Band gap and formation energy computed for a set of crystals of space group Pca2_1

Computed values of the band gap and formation energy are given for 20 crystals of space group Pca2_1. We used PBEsol within VASP. We list the mean atomic mass for reference. It derives from the formula, not from the calculations.

```
crystal	band gap (eV)	formation energy (eV/atom)	mean atomic mass (u)
IrSbTe	0.45	-0.4378	147
PdPtTe4	0.00	-0.3174	135
IrSbSe	0.80	-0.4887	131
IrSbS	0.89	-0.5425	115
PdTeSe	0.00	-0.3179	104
PdPtSe4	0.00	-0.2684	103
NiBiP	0.00	-0.1501	100
ZrSe2	0.46	-1.2394	83
SnPbO3	2.11	-1.4875	75
HfO2	4.33	-3.6671	70
MgZnSe2	1.91	-0.9325	62
CdSnO3	0.00	-1.4330	56
NiAsP	0.00	-0.3665	55
ZnSnO3	0.65	-1.6009	46
ZrO2	3.86	-3.5524	41
MgSnO3	1.72	-2.1434	38
LiGaS2	2.15	-0.9528	35
LiGeNO	3.43	-1.2904	27
BeSiN2	4.37	-1.2619	16
LiSiNO	5.37	-1.9717	16
```

NiBiP has the highest formation energy in the table, at -0.1501 eV/atom. HfO2 has the lowest, at -3.6671 eV/atom. We observe an inverse trend between the band gap and the formation energy. Exceptions may occur. Compare IrSbSe with CdSnO3. The band gap is larger for IrSbSe (0.80 eV against 0.00 eV). The formation energy is higher for IrSbSe (-0.4887 eV/atom against -1.4330 eV/atom). The band gaps here come from PBEsol. Such values are usually smaller than measured ones.